# Computed electron affinity and band gap for films that contain cadmium

We calculated the electron affinity and band gap of 12 films that contain cadmium using PBEsol as implemented in VASP, and the results are collected in the following table. Structural relaxation preceded these calculations and was done with PBE.

```
crystal	crystal structure	film	electron affinity (eV)	band gap (eV)
CdF2(110)	fluorite	3.9 Å	4.8	3.09
HgCdSe2(11-20)	–	9 Å, Se at the surface	4.7	1.02
Cd3TeSeS(100)	Imm2	4.4 Å	3.8	1.60
CdS(10-10)	P6_3mc	7.3 Å	4.5	1.34
ZnCdTeSe(11-20)	R3m	8.8 Å	4.1	1.41
BeCd2Se2S(010)	Imm2	12.3 Å	4.1	1.33
Mg3Zn4Cd2O9(010)	–	15 Å, Cd at the surface	4.6	0.84
CdSe(10-10)	wurtzite	15.2 Å	4.8	0.95
Cd3Te2S(100)	I-4m2	9.1 Å	4.3	1.11
ZnCd2Se3(100)	I-4m2	8.5 Å	4.3	1.36
BaCd2TeC(11-20)	P3m1	6.6 Å	3.5	0.72
Cd2TeSe(11-20)	R3m	9.1 Å	4.3	1.26
```

The data do not reveal a clear dependence of the electron affinity on the band gap. Averaged over the 5 crystals that contain tellurium, the electron affinity is 4.0 eV, compared with 4.5 eV for the others.